Table of lattice parameter b, density and density of states near the Fermi level for crystals of space group P2/m that contain selenium

The following table holds calculated values of the lattice parameter b, density and density of states near the Fermi level for 7 crystals of space group P2/m that contain selenium. The calculations were done with rev-vdW-DF2 in Quantum ESPRESSO.

| crystal | b (Å) | density (g/cm³) | DOS within 0.2 eV of the Fermi level (states/eV per atom) |
|---|---|---|---|
| ZrPdSe4 | 3.769 | 6.22 | 0.3 |
| HfPdSe4 | 3.751 | 7.29 | 0.3 |
| TiSnSe4 | 3.656 | 5.49 | 0.3 |
| TaPtSe4 | 3.650 | 8.45 | 0.5 |
| PtMoSe4 | 3.540 | 7.92 | 0.6 |
| ZrWSe4 | 3.519 | 7.36 | 0.5 |
| PtReSe4 | 3.472 | 9.31 | 0.6 |

The lattice parameter b ranges from 3.472 Å for PtReSe4 to 3.769 Å for ZrPdSe4. The density of states near the Fermi level and the lattice parameter b broadly run in opposite directions: the crystals with a higher density of states near the Fermi level mostly have a smaller lattice parameter b. Against this tendency, PtMoSe4 has a higher density of states near the Fermi level than ZrWSe4 (0.6 states/eV per atom against 0.5 states/eV per atom) and still a larger lattice parameter b (3.540 Å against 3.519 Å). For the 3 crystals that contain platinum, the mean lattice parameter b is 3.554 Å. For the remaining ones, it is 3.674 Å.